Niobium-doped crystals that contain selenium: substitution energy and change in volume per atom

The table covers 9 niobium-doped crystals that contain selenium. Their substitution energy and change in volume per atom were not measured but calculated, using PBE+D3(BJ) as implemented in VASP 6.6.1.

```
crystal     crystal structure                      defect  substitution energy (eV)  change in volume (%)
PtSn3Se8                 P2/m  Nb-doped, cell of 24 atoms                     -0.82                -2.051
ZrSn2Se2S4               P3m1  Nb-doped, cell of 36 atoms                      1.96                -1.504
TaW3Se4S4                P3m1  Nb-doped, cell of 36 atoms                     -0.83                 0.502
Sn2Se3S                  P3m1  Nb-doped, cell of 24 atoms                     -0.73                -1.897
PtSnSe2S2                P2/m  Nb-doped, cell of 24 atoms                     -0.50                 2.147
ZrSnSe3S                   Cm  Nb-doped, cell of 36 atoms                      1.94                -1.422
TaMoSe2S2               P-6m2  Nb-doped, cell of 24 atoms                     -0.02                -0.129
ZrSnSe4                  P2/m  Nb-doped, cell of 24 atoms                     -1.47                -1.825
WMoSe2S2                P-3m1  Nb-doped, cell of 36 atoms                     -0.90                 0.051
```

At the two ends of the range of change in volume per atom stood Nb-doped PtSnSe2S2 with 2.147 % and Nb-doped PtSn3Se8 with -2.051 %. No clear connection between the substitution energy and the change in volume per atom appeared in these data. A close match in substitution energy (-0.82 eV for Nb-doped PtSn3Se8, -0.83 eV for Nb-doped TaW3Se4S4) did not carry over to the change in volume per atom, which was -2.051 % and 0.502 % respectively. The defects were neutral, and their energies are for atoms exchanged with the pure elements.